### Calculated band gap, effective hole mass, effective electron mass and density for crystals of space group C2 that contain tellurium

For 18 crystals of space group C2 that contain tellurium, the band gap, effective hole mass, effective electron mass and density were calculated with PBEsol using VASP 6.6.1, and the results are given below.

```
crystal,band gap (eV),hole mass (mₑ),electron mass (mₑ),density (g/cm³)
Mg2CdHg3Te6,0.3,0.11,0.04,6.2
AlGa3Ag4Te4Se4,0.4,0.13,0.05,5.8
AlIn3Hg2Te8,0.6,0.14,0.07,6.3
Mg2Ag4SiGeTe8,0.4,0.16,0.08,5.4
AlGaCu2Te2Se2,0.4,0.17,0.07,5.5
Zn2BeHgTe4,0.9,0.19,0.09,6.3
MgZn4CdTe6,1.2,0.21,0.09,5.4
Zn6Te2Se3S,1.1,0.23,0.10,5.4
Al2Ga2GeSb2Te,0.6,0.23,0.15,4.8
Ga2Cu2TeS3,0.6,0.26,0.10,5.0
Mg2Cd2Te3Se,1.4,0.29,0.13,4.8
Al2Cu2Te3S,1.0,0.29,0.16,5.1
Al2CdTe2Se2,1.5,0.31,0.19,4.8
Mg2Cd2TeSe3,1.4,0.32,0.13,4.6
Li2Ga2TeSe3,2.0,0.40,0.23,4.4
Al2Cu2TeS3,1.2,0.42,0.22,4.2
Mg3ZnTe2Se2,1.9,0.43,0.15,4.0
LiZnPTe2Se2,0.8,0.57,0.66,4.5
```

Density and effective hole mass tended to move in opposite directions: where the density was higher, the effective hole mass was mostly smaller. Against this tendency, the effective hole mass of Al2Cu2Te3S (0.29 mₑ) was larger than that of Al2Ga2GeSb2Te (0.23 mₑ), even though its density was higher (5.1 g/cm³ against 4.8 g/cm³). The mean density was 6.3 g/cm³ for the 3 crystals that contain mercury, and 4.9 g/cm³ for the rest. Band gaps calculated with PBEsol are usually smaller than measured ones.